Computed outward shift of the neighbours, maximum shift of a host atom and defect formation energy of tin vacancies

Computed values of the outward shift of the neighbours, maximum shift of a host atom and defect formation energy are given for 9 tin vacancies. We used PET-OMAD-S within UPET.

| crystal | crystal structure | defect | mean outward shift of neighbours (Å) | max. shift of a host atom (Å) | defect formation energy (eV) |
|---|---|---|---|---|---|
| Si5Sn2C | Cmm2 | Sn vacancy, cell of 31 atoms | −0.28 | 0.63 | 1.6 |
| SiGeSn | P3m1 | Sn vacancy (next to 4 Ge), cell of 23 atoms | −0.58 | 0.58 | 2.0 |
| Ge3Sn | Cm | Sn vacancy (next to 1 Ge and 3 Sn), cell of 23 atoms | −0.52 | 0.65 | 0.8 |
| Si5Sn | P2_1/m | Sn vacancy, cell of 23 atoms | −0.55 | 0.68 | 2.9 |
| GeSn | zinc blende | Sn vacancy, cell of 31 atoms | −0.64 | 0.64 | 2.3 |
| PtSn | NiAs type | Sn vacancy, cell of 31 atoms | 0.05 | 0.07 | 2.7 |
| Pd9Sn2Bi | P4/mmm | Sn vacancy, cell of 23 atoms | −0.03 | 0.12 | 3.4 |
| LaSn3 | Cu3Au type | Sn vacancy, cell of 31 atoms | −0.01 | 0.02 | 0.4 |
| Mg2Sn | antifluorite | Sn vacancy, cell of 23 atoms | −0.12 | 0.12 | 1.5 |

At 3.4 eV, the Sn vacancy in Pd9Sn2Bi shows the highest defect formation energy of the set. The Sn vacancy in LaSn3 shows the lowest, with 0.4 eV. Knowing the defect formation energy of a crystal here does not indicate its maximum shift of a host atom in any clear way. All defects are neutral, and their energies are given for exchange of atoms with the pure elements.